## Density of states near the Fermi level and maximum shift of a host atom of point defects in crystals that contain aluminium

For 8 point defects in crystals that contain aluminium we calculated the density of states near the Fermi level and maximum shift of a host atom with PBE, using GPAW 26.7.0, and the results are collected in the following table.

| crystal | crystal structure | defect | DOS within 0.4 eV of the Fermi level (states/eV per atom) | max. shift of a host atom (Å) |
|---|---|---|---|---|
| TiAl | P4/mmm | Ti vacancy, cell of 31 atoms | 0.9 | 0.05 |
| AlPtMo6 | Pm-3 | Al vacancy, cell of 31 atoms | 0.8 | 0.04 |
| Al4RhIr | I4/mmm | N interstitial, cell of 25 atoms | 0.3 | 0.25 |
| HfAl | P4/mmm | Al vacancy, cell of 31 atoms | 0.7 | 0.06 |
| TaNbAl6 | C2/m | Al vacancy (next to 8 Al, 3 Nb and 1 Ta), cell of 23 atoms | 0.4 | 0.13 |
| NbAlMoC | P-6m2 | C interstitial, cell of 33 atoms | 0.5 | 0.19 |
| TiNb3Al2C2 | P3m1 | Ti vacancy, cell of 31 atoms | 0.4 | 0.08 |
| AlCu | R-3m | Al-on-Cu antisite, cell of 32 atoms | 0.3 | 0.08 |

The maximum shift of a host atom and the density of states near the Fermi level mostly move in opposite directions here. The tendency does not hold everywhere. Compare the C interstitial in NbAlMoC and the Al-on-Cu antisite in AlCu: the maximum shift of a host atom is 0.19 Å for the C interstitial in NbAlMoC and 0.08 Å for the Al-on-Cu antisite in AlCu, while the density of states near the Fermi level is 0.5 states/eV per atom for the C interstitial in NbAlMoC and 0.3 states/eV per atom for the Al-on-Cu antisite in AlCu, so the density of states near the Fermi level of the C interstitial in NbAlMoC is higher. The maximum shift of a host atom spans from 0.04 Å for the Al vacancy in AlPtMo6 to 0.25 Å for the N interstitial in Al4RhIr.